## Crystals of space group I-4m2 and their mean nearest-neighbour distance and density

For this table we took 11 crystals of space group I-4m2 and ran PET-MAD-S 1.6 calculations in UPET to get their mean nearest-neighbour distance and density. Mean atomic mass was taken straight from the formula rather than from the calculations.

| crystal | mean atomic mass (u) | mean nearest-neighbour distance (Å) | density (g/cm³) |
|---|---|---|---|
| SrZnAu5 | 162.55 | 2.8133 | 13.7 |
| GaIn2Sb2P | 95.64 | 2.6274 | 5.3 |
| AlGa4Sb5 | 91.47 | 2.6608 | 5.2 |
| ScInGeSe4 | 78.33 | 2.7099 | 5.4 |
| In2BAs3 | 77.54 | 2.4087 | 5.6 |
| GaGeBiS4 | 68.51 | 2.5693 | 5.2 |
| Zn5TeS4 | 58.27 | 2.3779 | 4.6 |
| Al5SbAs4 | 55.64 | 2.4901 | 3.8 |
| Si4Sn | 46.21 | 2.4206 | 3.4 |
| Al2GaP3 | 36.10 | 2.3666 | 2.9 |
| KNaPdH4 | 24.65 | 1.9465 | 2.5 |

- SrZnAu5 stood out with the largest mean nearest-neighbour distance of the set, 2.8133 Å, and KNaPdH4 with the smallest mean nearest-neighbour distance, 1.9465 Å.
- We saw mean nearest-neighbour distance follow mean atomic mass in the main, so that a higher mean atomic mass usually went with a larger mean nearest-neighbour distance.
- An exception we marked was GaIn2Sb2P. Its mean atomic mass of 95.64 u was higher than the 78.33 u of ScInGeSe4, but its mean nearest-neighbour distance of 2.6274 Å came out smaller than the 2.7099 Å of ScInGeSe4.

Calculations like these did not tell us whether all of these crystals can be made, and some of them exist only on paper.